**Films with (100) faces: work function, mean nearest-neighbour distance and maximum atomic spin moment**

For 14 films with (100) faces we calculated the work function, mean nearest-neighbour distance and maximum atomic spin moment with PBE, using GPAW 26.7.0. The results are collected in the table below.

| crystal | crystal structure | film | work function (eV) | mean nearest-neighbour distance (Å) | max. spin moment of an atom (μB) |
|---|---|---|---|---|---|
| TiVO4(100) | Cmmm | 9.8 Å | 6.0 | 1.873 | 1.0 |
| V2SO3(100) | – | 9 Å, S at the surface | 5.9 | 1.923 | 1.4 |
| TiRuO4(100) | Cmmm | 6.5 Å | 5.8 | 1.888 | 1.3 |
| VO2(100) | rutile | 4.6 Å | 5.5 | 1.806 | 1.0 |
| Mn2FeGe(100) | Ama2 | 6.2 Å | 4.6 | 2.496 | 2.6 |
| Co2Cu4Ag(100) | C2/m | 15.8 Å | 4.5 | 2.476 | 1.8 |
| Mn3Al5Fe2Ge5(100) | – | 10 Å, Fe at the surface | 4.5 | 2.488 | 2.3 |
| Fe2SiGe(100) | P2_1 | 4.6 Å | 4.5 | 2.346 | 2.0 |
| Al2Co3Ge(100) | – | 8 Å, Ge at the surface | 4.5 | 2.440 | 1.2 |
| MoO2(100) | P4_2/mnm | 4.7 Å | 4.4 | 1.907 | 1.3 |
| MnGeSn(100) | P4/nmm | 8.6 Å | 4.4 | 2.537 | 2.5 |
| VCoCu(100) | I4mm | 7.5 Å | 4.2 | 2.385 | 1.2 |
| YMnAs2(100) | P4/nmm | 7.7 Å | 3.8 | 2.566 | 2.7 |
| TiTaO4(100) | I-4m2 | 5.9 Å | 3.5 | 1.918 | 0.1 |

Crystals with a larger maximum atomic spin moment generally have a larger mean nearest-neighbour distance as well. The comparison of V2SO3(100) with Al2Co3Ge(100) runs counter to this trend. Although V2SO3(100) has the larger maximum atomic spin moment of the two (1.4 μB against 1.2 μB), its mean nearest-neighbour distance is smaller (1.923 Å against 2.440 Å). Another departure from the tendency concerns TiRuO4(100) and VCoCu(100), with maximum atomic spin moment values of 1.3 μB and 1.2 μB and mean nearest-neighbour distance values of 1.888 Å and 2.385 Å, respectively, so that the larger maximum atomic spin moment is here accompanied by the smaller mean nearest-neighbour distance. Separating the table into the 4 crystals that contain manganese and the others gives mean maximum atomic spin moments of 2.5 μB and 1.2 μB respectively. The largest maximum atomic spin moment in the table is that of YMnAs2(100) (2.7 μB), and the smallest is that of TiTaO4(100) (0.1 μB).